Computed elastic constant C13, elastic constant C12, volume per atom and elastic constant C33 of selected crystals that contain platinum

The table lists the elastic constant C13, elastic constant C12, volume per atom and elastic constant C33 of 20 crystals that contain platinum, as calculated at the PET-OMat-S level with UPET.

| crystal | C13 (GPa) | C12 (GPa) | volume per atom (Å³) | C33 (GPa) |
|---|---|---|---|---|
| PtWMo2 (P4/mmm) | 225 | 233.10 | 15.68 | 309.35 |
| NiPtSi (P6_3/mmc) | 185 | 197.53 | 12.83 | 187.51 |
| AlCu3Pt4 (I4/mmm) | 172 | 139.78 | 13.92 | 207.80 |
| Fe5Co6CuPt2 (P4mm) | 169 | 139.97 | 12.07 | 208.85 |
| Al5Ni4Pt (P4/mmm) | 147 | 142.83 | 12.56 | 202.30 |
| AlCuPt (I4mm) | 146 | 183.34 | 13.82 | 215.74 |
| Ti2CuPt (P4/mmm) | 144 | 153.36 | 15.19 | 158.32 |
| Ti2CoPt (P4/mmm) | 141 | 186.95 | 14.60 | 210.87 |
| PtW2Ge5 (P4/mmm) | 133 | 162.26 | 16.38 | 153.45 |
| PdPt2Mo3Si3 (P3m1) | 123 | 187.97 | 17.53 | 198.60 |
| Ta6AlPt (P-4m2) | 120 | 124.16 | 17.51 | 331.45 |
| TiAl2Pt (P4/mmm) | 118 | 98.81 | 15.51 | 153.10 |
| NiPtGe (P3m1) | 116 | 155.27 | 14.55 | 136.39 |
| Pt4GeS5 (R-3m) | 100 | 96.36 | 16.55 | 122.86 |
| CrCd2FePt2 (R3m) | 97 | 97.15 | 20.59 | 89.62 |
| LaCu3Pt2 (P6/mmm) | 86 | 101.50 | 17.16 | 229.85 |
| NiPtSn2 (P-3m1) | 82 | 102.65 | 19.12 | 207.91 |
| Mn3Fe3Pt2 (P-4m2) | 81 | 92.68 | 12.94 | 148.70 |
| NiCu3Pt (P3m1) | 79 | 134.20 | 13.73 | 306.22 |
| Co5Ni2Pt3 (P4/mmm) | 74 | 7.27 | 12.42 | 188.49 |

Crystals with a higher elastic constant C13 tend to have a higher elastic constant C12 as well. Not every pair fits. For AlCu3Pt4 the elastic constant C13 is 172 GPa and the elastic constant C12 is 139.78 GPa. For PdPt2Mo3Si3 they are 123 GPa and 187.97 GPa. The elastic constant C12 of AlCu3Pt4 is lower, although its elastic constant C13 is higher. Among the crystals listed, the elastic constant C12 is highest for PtWMo2, at 233.10 GPa, and lowest for Co5Ni2Pt3, at 7.27 GPa.